# Surface energy, electron affinity and band gap across films that contain indium

The table lists the surface energy, electron affinity and band gap of 12 films that contain indium, calculated with PBEsol in GPAW 26.7.0.

\begin{tabular}{lrrrrr}
\hline
crystal & crystal structure & film & surface energy (J/m²) & electron affinity (eV) & band gap (eV) \\
\hline
GaIn3Te4(100) & I-42m & 8.3 Å & 0.20 & 4.562 & 0.4 \\
Al2GaInSb4(010) & Cm & 11.0 Å & 0.55 & 4.226 & 0.5 \\
AlGaInBiSb4(100) & I-4 & 6.4 Å & 0.29 & 4.160 & 0.7 \\
YSc2In2N5(010) & Immm & 9.3 Å & 1.03 & 3.095 & 0.9 \\
AlInTeC(11-20) & R3m & 3.6 Å & 0.46 & 4.142 & 0.9 \\
InAlSb2(11-20) & P3m1 & 8.9 Å & 0.45 & 3.945 & 1.0 \\
InAlN2(110) & I-42d & 10.0 Å & 1.93 & 4.366 & 1.0 \\
LiInAsCl(11-20) & R3m & 6.3 Å & 0.46 & 4.003 & 1.0 \\
ScInPN(11-20) & R3m & 3.8 Å & 0.52 & 3.448 & 1.9 \\
Sr2InPO6(110) & Fm-3m & 5.4 Å & 0.90 & 2.751 & 2.0 \\
InTlS2(11-20) & P6\_3/mmc & 3.8 Å & 0.24 & 3.730 & 2.0 \\
RbInS2(110) & I-42d & 5.2 Å & 0.17 & 2.216 & 2.7 \\
\hline
\end{tabular}

The table shows a tendency for the electron affinity to decrease as the band gap increases. InAlSb2(11-20) and YSc2In2N5(010) go against this tendency: InAlSb2(11-20) has the larger band gap (1.0 eV against 0.9 eV), yet its electron affinity is larger (3.945 eV against 3.095 eV).

InAlN2(110) and AlInTeC(11-20) form one more exception. InAlN2(110) has the larger band gap, 1.0 eV against 0.9 eV, but the electron affinity of InAlN2(110), at 4.366 eV, is larger than the 4.142 eV we find for AlInTeC(11-20). The mean band gap is 0.5 eV for the 3 crystals that contain gallium and 1.5 eV for all others.